# Calculated formation energy, volume per atom and density for crystals of space group P-3m1 that contain nitrogen

Using VASP with LDA, the formation energy, volume per atom and density were calculated for 10 crystals of space group P-3m1 that contain nitrogen. The table below shows what came out. Unlike the other columns, the mean atomic mass needs no calculation of this kind. We can work it out from the formula alone.

```
crystal      formation energy (eV/atom)  volume per atom (Å³)  mean atomic mass (u)  density (g/cm³)
Ga2InN3                         −0.1966                 10.20                 49.38              8.0
NbCrMo2N4                       −1.0108                  9.42                 49.10              8.7
Hf2NbCN2                        −1.5907                 11.14                 81.65             12.2
Ti3WN4                          −1.5992                  9.46                 47.93              8.4
Hf2Ti4CN                        −0.8171                 14.25                 71.81              8.4
HfNb2N3                         −1.6131                 10.76                 67.72             10.5
TiVCrN3                         −1.3958                  8.52                 32.14              6.3
TiNbCrN3                        −1.3509                  9.32                 39.13              7.0
Ti2NbVCr2N6                     −1.3671                  8.93                 35.63              6.6
Sc2BN3                          −1.1387                  9.02                 23.79              4.4
```

Of all the crystals in the table, Hf2Ti4CN has the largest volume per atom, at 14.25 Å³, and TiVCrN3 has the smallest volume per atom, at 8.52 Å³. Comparing any two crystals in the table, the one with the higher mean atomic mass will usually have the larger volume per atom too. This is a general pattern rather than a rule without exceptions. NbCrMo2N4 does not follow this pattern. Its mean atomic mass of 49.10 u is higher than the 47.93 u of Ti3WN4, yet its volume per atom, 9.42 Å³, is smaller than that of Ti3WN4 (9.46 Å³). If we pick out the 3 crystals that contain hafnium, their mean volume per atom comes to 12.05 Å³. The others have a mean volume per atom of 9.27 Å³.